### Films with (001) faces that contain oxygen compared by minimum direct gap, ionisation energy and electron affinity

Values: minimum direct gap, ionisation energy and electron affinity of 12 films with (001) faces that contain oxygen, obtained from SCAN calculations run in VASP. Each structure was first relaxed with PBEsol.

\begin{tabular}{lrrrrr}
\hline
crystal & crystal structure & film & minimum direct gap (eV) & ionisation energy (eV) & electron affinity (eV) \\
\hline
GeO2(001) & Pbcn & 9.6 Å & 2.92 & 7.987 & 5.1 \\
MgTa2O6(001) & P4\_2/mnm & 18.4 Å & 3.08 & 7.801 & 4.8 \\
YNbO4(001) & P2/c & 7.9 Å & 4.12 & 7.517 & 3.5 \\
Ti3SO5(001) & – & 14 Å, S at the surface & 2.53 & 7.495 & 5.2 \\
SnO2(001) & rutile & 6.4 Å & 1.29 & 7.323 & 6.0 \\
LaNbO4(001) & I4\_1/a & 11.5 Å & 4.41 & 7.182 & 2.9 \\
Zr3S2O4(001) & – & 8 Å, S at the surface & 2.01 & 7.006 & 5.2 \\
Al2O3(001) & C2/m & 10.9 Å & 3.42 & 6.916 & 3.5 \\
TiO2(001) & Pnma & 18.0 Å & 3.12 & 6.915 & 3.9 \\
TaAlSeO3(001) & – & 10 Å, Se at the surface & 1.70 & 6.319 & 4.9 \\
ZrO2(001) & I4\_1/amd & 10.7 Å & 3.82 & 6.192 & 2.5 \\
Zr3Se2O4(001) & – & 8 Å, Se at the surface & 1.18 & 6.158 & 5.0 \\
\hline
\end{tabular}

The minimum direct gap is largest for LaNbO4(001), at 4.41 eV, and smallest for Zr3Se2O4(001), at 1.18 eV. The minimum direct gap mostly falls as the electron affinity rises: a larger electron affinity tends to come with a smaller minimum direct gap. The trend fails for Ti3SO5(001) against Zr3Se2O4(001). With the larger electron affinity (5.2 eV against 5.0 eV), Ti3SO5(001) has the larger minimum direct gap (2.53 eV against 1.18 eV). A further exception concerns GeO2(001) and TaAlSeO3(001). Although the electron affinity of GeO2(001) is larger (5.1 eV against 4.9 eV), its minimum direct gap is larger (2.92 eV against 1.70 eV).